**Crystals of space group R-3m and their bulk moduli**

Table entries give the bulk moduli for 14 crystals of space group R-3m. These values come from PBEsol calculations carried out in the unnamed plane-wave code. Mean atomic masses are taken from the formula of each crystal.

<table>
<tr><th>crystal</th><th>bulk modulus (GPa)</th><th>mean atomic mass (u)</th></tr>
<tr><td>NiO2</td><td>1</td><td>30</td></tr>
<tr><td>GeSb2Te4</td><td>55</td><td>118</td></tr>
<tr><td>MoPt3</td><td>284</td><td>170</td></tr>
<tr><td>In2Te3</td><td>43</td><td>122</td></tr>
<tr><td>NiPt</td><td>252</td><td>127</td></tr>
<tr><td>CrN</td><td>277</td><td>33</td></tr>
<tr><td>NbPd</td><td>199</td><td>100</td></tr>
<tr><td>AgInTe2</td><td>62</td><td>119</td></tr>
<tr><td>Sm</td><td>18</td><td>150</td></tr>
<tr><td>MgZnO2</td><td>172</td><td>30</td></tr>
<tr><td>TiS</td><td>144</td><td>40</td></tr>
<tr><td>TaCuN2</td><td>217</td><td>68</td></tr>
<tr><td>FeNi</td><td>204</td><td>57</td></tr>
<tr><td>VPt3</td><td>269</td><td>159</td></tr>
</table>

The bulk modulus ranges from 1 GPa for NiO2 to 284 GPa for MoPt3. Knowing the bulk modulus of a crystal in this table says little about its mean atomic mass.